## Computed density and mean nearest-neighbour distance of crystals that contain tellurium

For 11 crystals that contain tellurium, the density and mean nearest-neighbour distance were obtained from PBEsol+D3(BJ) calculations carried out in SIESTA, and the results are compiled below.

```
crystal	structure	density (g/cm³)	mean nearest-neighbour distance (Å)
MgTe	wurtzite	3.9	2.7588
Mg3TeC	Pm-3m	4.1	2.3972
Mg3Zn3Te5S	P3m1	4.6	2.5977
Cd4TeSeS2	Cm	5.5	2.5645
In4TeSe2S	Pm	5.5	2.6324
MgCd5Te6	Pm	5.6	2.7829
Cd4Te2SeS	Cm	5.7	2.6168
Zn3Pb3Te5S	P3m1	6.1	2.7302
Sb2TeSe2	R-3m	6.5	2.8798
BiSbTe2Se	R3m	7.4	3.0079
Bi2Te3	R-3m	8.2	3.0906
```

As a general tendency, crystals whose density is higher also have a larger mean nearest-neighbour distance. One counterexample is found in Cd4TeSeS2, whose density is higher than that of MgTe (5.5 g/cm³ against 3.9 g/cm³) while its mean nearest-neighbour distance is smaller (2.5645 Å against 2.7588 Å). The mean nearest-neighbour distances range from 2.3972 Å for Mg3TeC to 3.0906 Å for Bi2Te3.